The table lists the band gap and electron affinity of 9 films that contain zinc, all calculated with PBE0@PBE in GPAW 26.7.0. Before these calculations, we relax the crystal structures with PBE.

```
crystal          crystal structure    film  band gap (eV)  electron affinity (eV)
ZnO(10-10)                wurtzite  11.4 Å          3.215                   4.553
ZnP2O6(001)                   C2/c   9.5 Å          5.174                   3.873
MgZnF4(100)                   Cmmm  13.4 Å          7.414                   3.847
MgZnO2(11-20)                 R-3m   4.6 Å          2.598                   3.527
ZnS(10-10)                wurtzite  16.7 Å          4.029                   3.203
Zn2TeSe(11-20)                 R3m   6.3 Å          3.281                   3.142
MgZnSeS(11-20)                P3m1   6.0 Å          4.378                   2.815
Li3Zn2SbO6(010)               C2/m   4.6 Å          4.513                   2.740
SrZnPF(100)                 P4/nmm   8.1 Å          2.731                   2.040
```

Of all entries, ZnO(10-10) shows the largest electron affinity (4.553 eV), while SrZnPF(100) shows the smallest electron affinity (2.040 eV). Knowing the band gap of a crystal in this table tells us little about its electron affinity. The mean electron affinity comes to 3.673 eV for the 4 crystals that contain oxygen, against 3.009 eV for the rest.